## Computed outward shift of the neighbours and defect formation energy of selected point defects in crystals that contain bromine

This table collects calculated outward shift of the neighbours and defect formation energy for 10 point defects in crystals that contain bromine. The calculations were carried out in the unnamed code with rVV10.

| crystal | crystal structure | defect | mean outward shift of neighbours (Å) | defect formation energy (eV) |
|---|---|---|---|---|
| Mg2FeBr5Cl | P3m1 | Mg vacancy (next to 6 Br), cell of 35 atoms | 0.04 | 5.651 |
| FeBr3 | R-3 | Fe vacancy, −2.4% biaxial strain in the (0001) plane, cell of 31 atoms | 0.03 | 3.322 |
| ThCa2HfBr12 | Pmm2 | Br vacancy (site 3 of 8), cell of 31 atoms | 0.17 | 3.242 |
| BiBrO | P4/nmm | Br vacancy, cell of 23 atoms | -0.01 | 3.197 |
| CrSBr | Pmmn | S vacancy, cell of 35 atoms | 0.09 | 3.029 |
| Mo2SBr2 | Cmcm | Br-on-S antisite (6-fold site), cell of 30 atoms | 0.10 | 2.751 |
| In2Bi2As3Br3 | – | As-on-In antisite (next to 1 As and 5 Br), sheet, cell of 20 atoms | -0.03 | 1.275 |
| GaNiS2Br2 | Pmm2 | S vacancy (site 2 of 2), cell of 23 atoms | 0.16 | 0.939 |
| Ru2Br3Cl3 | Amm2 | Br-on-Cl antisite (site 1 of 2), cell of 32 atoms | 0.01 | 0.205 |
| PbBr2 | P3m1 | Br-on-Pb antisite (site 2 of 3), cell of 36 atoms | 0.04 | -0.245 |

The Br vacancy in ThCa2HfBr12 comes out with the largest outward shift of the neighbours in the table, 0.17 Å, whilst the As-on-In antisite in In2Bi2As3Br3 has the smallest outward shift of the neighbours, -0.03 Å. In this table there is no clear relationship between the outward shift of the neighbours and the defect formation energy. The mean outward shift of the neighbours is 0.12 Å for the 3 crystals that contain sulfur and 0.04 Å for all the others.

In these results the defects are neutral, and the energies correspond to atoms being exchanged with the pure elements.